**Effective hole mass, longitudinal speed of sound and Young's modulus across crystals that contain selenium**

Take 9 crystals that contain selenium. Their effective hole mass, longitudinal speed of sound and Young's modulus, as listed below, were obtained from PBE calculations in the unnamed plane-wave code.

\begin{tabular}{lrrrr}
\hline
crystal & structure & hole mass (mₑ) & longitudinal speed of sound (km/s) & Young's modulus (GPa) \\
\hline
MgSe & rock salt & 0.349 & 5.31 & 101 \\
Al3GaSe6 & R3 & 0.499 & 4.85 & 84 \\
Zr4SeS7 & R3m & 0.504 & 4.41 & 64 \\
ZnCd3SeS3 & Amm2 & 0.270 & 4.11 & 52 \\
MgCd2Se2S & I-4m2 & 0.324 & 3.95 & 43 \\
Cd6TeSeS4 & C222 & 0.220 & 3.74 & 43 \\
Cd3TeSeS & Cm & 0.180 & 3.45 & 39 \\
MgPb4Te2Se3 & R3m & 0.172 & 3.18 & 58 \\
Sb2Te2Se & P2\_1/m & 0.194 & 2.18 & 25 \\
\hline
\end{tabular}

The effective hole mass and the longitudinal speed of sound tend to move together. A larger effective hole mass usually comes with a higher longitudinal speed of sound. There can be exceptions. Not every pair follows this. For Zr4SeS7, the effective hole mass is 0.504 mₑ, above the 0.349 mₑ of MgSe. But the longitudinal speed of sound of Zr4SeS7 is 4.41 km/s, which is lower than the 5.31 km/s of MgSe. Look at the 4 crystals that contain tellurium. On average their effective hole mass is 0.192 mₑ. For the rest it is 0.389 mₑ.